Here we have 11 crystals of space group P4/mmm that contain carbon. For each one, the mean nearest-neighbour distance and lattice parameter c were calculated with PW91 in GPAW.

| crystal | mean nearest-neighbour distance (Å) | c (Å) |
|---|---|---|
| TaVC2 | 2.1703 | 4.34 |
| TiNbC2 | 2.2000 | 4.40 |
| TiTaC2 | 2.2011 | 4.40 |
| TaMoC2 | 2.2084 | 4.44 |
| TaWC2 | 2.2106 | 4.44 |
| TaNbC2 | 2.2369 | 4.47 |
| HfWC2 | 2.2395 | 4.48 |
| HfAlC2 | 2.2454 | 4.49 |
| HfTiC2 | 2.2523 | 4.50 |
| HfTaC2 | 2.2740 | 4.55 |
| ZrTaC2 | 2.2841 | 4.57 |

Put the mean nearest-neighbour distance next to the lattice parameter c. Where the mean nearest-neighbour distance is larger, the lattice parameter c is mostly larger as well. 4 of the crystals contain hafnium. Their average lattice parameter c comes to 4.50 Å. The other crystals average 4.44 Å.